Using VASP, we computed the density and volume per atom of 18 crystals that contain palladium at the PBE level. The results are listed in the table. The mean atomic mass is included for reference and is fixed by the formula, independent of the calculations.

```
crystal              density (g/cm³)  mean atomic mass (u)  volume per atom (Å³)
PdPtW6 (P4/mmm)               18.408                175.57                  15.8
Pd4Pt2Si3 (Amm2)              11.364                100.01                  14.6
AgPd (P4/mmm)                 10.817                107.15                  16.4
Pd5Pt3Ge8 (Pm)                10.539                106.15                  16.7
MnPd4 (I4/mmm)                10.511                 96.12                  15.2
VPd3 (I4/mmm)                 10.439                 92.55                  14.7
PdPt3BiSb7 (R3)               10.172                146.08                  23.8
Pd2Pt2Si3Ge (Pm)              10.098                 94.99                  15.6
Cu3Pd3Sn2 (R-3m)               9.829                 93.41                  15.8
Cu3Pd (Cu3Au type)             9.571                 74.26                  12.9
PdTe (NiAs type)               8.819                117.01                  22.0
NiPd5Te6 (P-3m1)               8.744                113.03                  21.5
LiCuPd2 (Heusler)              8.671                 70.83                  13.6
LiMg2In2Pd3 (P-4m2)            7.276                 75.56                  17.2
SrPd2As2 (P4/mmm)              7.211                 90.06                  20.7
La2PdO4 (I4/mmm)               7.095                 64.03                  15.0
SrCePdO4 (I4mm)                6.481                 56.88                  14.6
PdF2 (rutile)                  5.664                 48.14                  14.1
```

With a volume per atom of 23.8 Å³, PdPt3BiSb7 stands at the upper end of the range, while Cu3Pd, at 12.9 Å³, marks the lower end. In general, the mean atomic mass increases with the volume per atom, so that a larger volume per atom mostly goes along with a higher mean atomic mass.

Comparing LiMg2In2Pd3 and Pd4Pt2Si3 shows a deviation from this behaviour, since LiMg2In2Pd3 combines a larger volume per atom (17.2 Å³ against 14.6 Å³) with a mean atomic mass that is lower (75.56 u against 100.01 u). Separating the 3 crystals that contain copper from the rest gives mean values of the volume per atom of 14.1 Å³ and 17.2 Å³, respectively. Because PBE tends to overestimate volumes slightly, the resulting densities are usually slightly too low.